The table below lists the shear modulus, density and Debye temperature of 9 crystals of 5 elements, all calculated with MACE-MPA-0 in MACE.

```
crystal,shear modulus (GPa),density (g/cm³),elastic Debye temperature (K)
Na2AlInSi4O12 (C2),62.23,3.63,611.09
Ba4ZrHfTi2O12 (I4/mmm),96.28,6.49,526.14
BaSrHfTiO6 (Pmm2),83.68,6.60,490.79
LuScSiGeO7 (P1),59.65,5.13,486.91
ZrHfCo4Si3Ge (Amm2),91.26,7.98,468.08
Ni2Pd2PtRuSi3 (Amm2),66.22,9.96,364.92
Al2In2Sb2PN (P3m1),21.22,4.67,242.37
CdCu2SnSe2S2 (Fmm2),18.90,5.13,224.20
GaIn5SbAs4P (Pm),21.11,5.19,218.12
```

- The shear modulus and the Debye temperature broadly rise together. Where the shear modulus is higher, the Debye temperature is usually higher too.
- Comparing ZrHfCo4Si3Ge with Na2AlInSi4O12 shows a departure from the tendency: ZrHfCo4Si3Ge has the higher shear modulus (91.26 GPa versus 62.23 GPa) but the lower Debye temperature (468.08 K versus 611.09 K).
- Ni2Pd2PtRuSi3 and LuScSiGeO7 also go against the tendency. Although the shear modulus of Ni2Pd2PtRuSi3 is higher (66.22 GPa compared with 59.65 GPa for LuScSiGeO7), its Debye temperature of 364.92 K is lower than the 486.91 K found for LuScSiGeO7.
- Taking the 3 crystals that contain hafnium as one group, their mean shear modulus comes to 90.41 GPa, against 41.55 GPa for all other crystals in the table.
- Among all entries, the highest shear modulus is found for Ba4ZrHfTi2O12 and the lowest shear modulus for CdCu2SnSe2S2, with values of 96.28 GPa and 18.90 GPa respectively.